**Gap between filled and empty levels, outward shift of the neighbours and maximum shift of a host atom of point defects in crystals that contain sulfur**

Using r2SCAN+D3(BJ) as implemented in VASP, we obtain the gap between filled and empty levels, outward shift of the neighbours and maximum shift of a host atom of 12 point defects in crystals that contain sulfur, shown in the table.

```
crystal     crystal structure                                              defect  gap between filled and empty levels (eV)  mean outward shift of neighbours (Å)  max. shift of a host atom (Å)
TaReMo2S8                Pmm2   Ta-on-Mo antisite (site 2 of 2), cell of 24 atoms                                      0.00                                  0.02                            0.0
WMoS4                    Pmma  S vacancy (next to 1 Mo and 2 W), cell of 23 atoms                                      0.43                                 −0.03                            0.0
WS2                  P6_3/mmc                         S vacancy, cell of 23 atoms                                      0.51                                 −0.04                            0.0
Sb6Te6Se2S                 Cm                  S-on-Se antisite, cell of 30 atoms                                      0.74                                 −0.05                            0.1
SnS2                CdI2 type                        Sn vacancy, cell of 26 atoms                                      0.00                                 −0.07                            0.1
W4Se3S5                    Cm          Se vacancy (site 2 of 3), cell of 23 atoms                                      0.57                                 −0.07                            0.1
TiSnSeS3                 P3m1                 Sn-on-Ti antisite, cell of 24 atoms                                      0.00                                  0.10                            0.1
W2TeSeS2                 P3m1  W vacancy (next to 3 S and 3 Se), cell of 23 atoms                                      0.00                                  0.01                            0.1
WSeS                    P-6m2  W vacancy (next to 3 S and 3 Se), cell of 35 atoms                                      0.00                                  0.01                            0.1
Mo4Se7S                  P3m1   Se-on-Mo antisite (site 4 of 4), cell of 36 atoms                                      0.00                                  0.14                            0.2
ZrHf3Se3S5                 Pm           S vacancy (site 4 of 5), cell of 35 atoms                                      0.00                                  0.36                            0.4
BiSCl                    Pnma                        Bi vacancy, cell of 23 atoms                                      0.58                                 −0.51                            2.3
```

A larger gap between filled and empty levels largely goes together with a smaller outward shift of the neighbours, though not for every pair of crystals. The S vacancy in WMoS4 departs from this trend: its gap between filled and empty levels is larger than that of the Sn vacancy in SnS2 (0.43 eV against 0.00 eV), yet its outward shift of the neighbours is larger (−0.03 Å against −0.07 Å). Crystals that contain selenium, 7 in number, reach a mean outward shift of the neighbours of 0.07 Å, while the others reach −0.13 Å.